Computed distance to the site's neighbours and change in volume per atom for sodium-doped crystals that contain tellurium

With MACE-MPA-0 in MACE, the distance to the site's neighbours and change in volume per atom were calculated for 6 sodium-doped crystals that contain tellurium, and the table collects the results.

| crystal | crystal structure | defect | mean distance to neighbours (Å) | change in volume (%) |
|---|---|---|---|---|
| CuAgHgGeTe4 | I-4 | Na-doped, cell of 40 atoms | 3.048 | 0.3 |
| CdTe | zinc blende | Na-doped, cell of 32 atoms | 3.012 | 0.8 |
| ZnTe | wurtzite | Na-doped, cell of 36 atoms | 2.926 | 2.0 |
| Pb5Te3Se2 | R-3m | Na-doped, cell of 30 atoms | 3.145 | −1.1 |
| GeTe | R3m | Na-doped, cell of 32 atoms | 3.146 | 0.5 |
| KLiTe | P4/nmm | Na-doped, cell of 24 atoms | 3.488 | −2.1 |

Where the change in volume per atom is larger, the distance to the site's neighbours is mostly smaller. A counterexample is Na-doped GeTe, whose change in volume per atom of 0.5 % is larger than the 0.3 % of Na-doped CuAgHgGeTe4, while its distance to the site's neighbours, 3.146 Å, is larger than the 3.048 Å found for Na-doped CuAgHgGeTe4.